Computed mean nearest-neighbour distance and work function across sheets that contain sulfur

Calculations with rev-vdW-DF2 in Quantum ESPRESSO 7.5 give the mean nearest-neighbour distance and work function shown here. The set holds 10 sheets that contain sulfur.

```
crystal           form  mean nearest-neighbour distance (Å)  work function (eV)
NbMoS4        2 layers                                2.427               6.273
NbWS4     single layer                                2.428               6.074
Nb2PdS6       2 layers                                2.413               5.776
TaSnS4    single layer                                2.495               5.755
VS2       single layer                                2.344               5.666
Al2Ge2S5      2 layers                                2.519               5.555
TaS2          2 layers                                2.474               5.297
ReMoS4    single layer                                2.393               4.751
ReWS4     single layer                                2.397               4.622
Sn3S2     single layer                                2.590               4.561
```

The largest mean nearest-neighbour distance belongs to Sn3S2 (2.590 Å). The smallest mean nearest-neighbour distance belongs to VS2 (2.344 Å). In this table, mean nearest-neighbour distance and work function show no clear relation.